### Change in volume per atom and distance to the site's neighbours of point defects in crystals that contain titanium

Listed here are 15 point defects in crystals that contain titanium together with their change in volume per atom and distance to the site's neighbours, each value having been calculated at the PBE+D3(BJ) level in VASP.

| crystal | crystal structure | defect | change in volume (%) | mean distance to neighbours (Å) |
|---|---|---|---|---|
| TiSnTeS3 | P3m1 | 8.33% P, −0.5% biaxial strain in the (0001) plane | -0.996 | 2.553 |
| ZrTiS4 | P-3m1 | V-doped, cell of 24 atoms | -1.387 | 2.404 |
| TiSn2SeS5 | P3m1 | As-doped, cell of 36 atoms | 0.233 | 2.708 |
| HfTiS4 | P-3m1 | 25% Sb | 1.664 | 2.570 |
| TiSn2Se6 | P-3m1 | 16.7% P | -4.651 | 2.509 |
| ZrTiSe4 | P2/m | 12.5% Bi, −1.5% biaxial strain in the (100) plane | 3.598 | 2.976 |
| TiPd4Te6Se4 | P3m1 | 5.56% I | 0.660 | 2.779 |
| LiTi3S6 | P-3m1 | Cl-doped, cell of 30 atoms | 0.980 | 2.544 |
| TiSnS4 | P-3m1 | P-doped, −1.2% biaxial strain in the (0001) plane, cell of 24 atoms | -2.339 | 2.459 |
| ZrHfTi2S8 | P2/m | 12.5% As | -1.325 | 2.671 |
| TiS2 | CdI2 type | 11.1% Sc, +3% biaxial strain in the (0001) plane | -0.433 | 2.530 |
| HfTi4Se7S3 | P3m1 | 11.1% P | -0.369 | 2.416 |
| Ti3Te4Se2 | P3m1 | Cl-doped, cell of 36 atoms | 0.195 | 2.532 |
| TiSe2 | CdI2 type | Ta-doped, −3.6% biaxial strain in the (0001) plane, cell of 27 atoms | 0.717 | 2.557 |
| ZrTi2SnS8 | C2/m | 6.25% Cl | 1.183 | 2.684 |

Among the crystals in the table, ZrTiSe4 with 12.5% Bi has the largest distance to the site's neighbours, at 2.976 Å, while V-doped ZrTiS4 has the smallest, at 2.404 Å. A larger distance to the site's neighbours is usually accompanied by a larger change in volume per atom in this table. An exception is TiPd4Te6Se4 with 5.56% I compared with HfTiS4 with 25% Sb. Its distance to the site's neighbours is larger: 2.779 Å versus 2.570 Å. Its change in volume per atom is smaller: 0.660 % versus 1.664 %. ZrHfTi2S8 with 12.5% As and Cl-doped LiTi3S6 also run against the tendency: the distance to the site's neighbours is larger for ZrHfTi2S8 with 12.5% As, at 2.671 Å compared with 2.544 Å, while the change in volume per atom of ZrHfTi2S8 with 12.5% As, -1.325 %, is smaller than that of Cl-doped LiTi3S6, 0.980 %. For TiSn2Se6 with 16.7% P the distance to the site's neighbours is 2.509 Å and for TiS2 with 11.1% Sc it is 2.530 Å, nearly the same value, but the change in volume per atom is -4.651 % for the former and -0.433 % for the latter.